### Crystals that contain niobium: calculated mean nearest-neighbour distance, bulk modulus, Young's modulus and density

Calculations with MACE-MPA-0 in MACE supply the mean nearest-neighbour distance, bulk modulus, Young's modulus and density of 8 crystals that contain niobium, and the table collects the results.

| crystal | structure | mean nearest-neighbour distance (Å) | bulk modulus (GPa) | Young's modulus (GPa) | density (g/cm³) |
|---|---|---|---|---|---|
| Hf2NbWO8 | P1 | 2.064 | 167.7 | 173 | 9.002 |
| Ta3Nb3In2 | Pmm2 | 2.707 | 115.0 | 127 | 11.618 |
| Nb2Se5 | I4/mmm | 2.469 | 33.0 | 23 | 3.396 |
| HfNb5N6 | C2/m | 2.205 | 287.9 | 260 | 8.972 |
| Ti5NbC3N3 | P3m1 | 2.144 | 281.0 | 455 | 5.661 |
| Ta2NbGe6 | C222 | 2.694 | 185.0 | 288 | 10.123 |
| TiTa2NbV2C4 | Pm | 2.121 | 253.5 | 288 | 9.116 |
| Nb3Co5Ni3 | Cm | 2.547 | 221.3 | 256 | 8.969 |

The table suggests that the bulk modulus follows the Young's modulus in the same direction, so that a higher Young's modulus generally goes along with a higher bulk modulus. Ta2NbGe6 and HfNb5N6 run against this tendency. Ta2NbGe6 has the higher Young's modulus (288 GPa against 260 GPa), while its bulk modulus of 185.0 GPa is lower than the 287.9 GPa of HfNb5N6.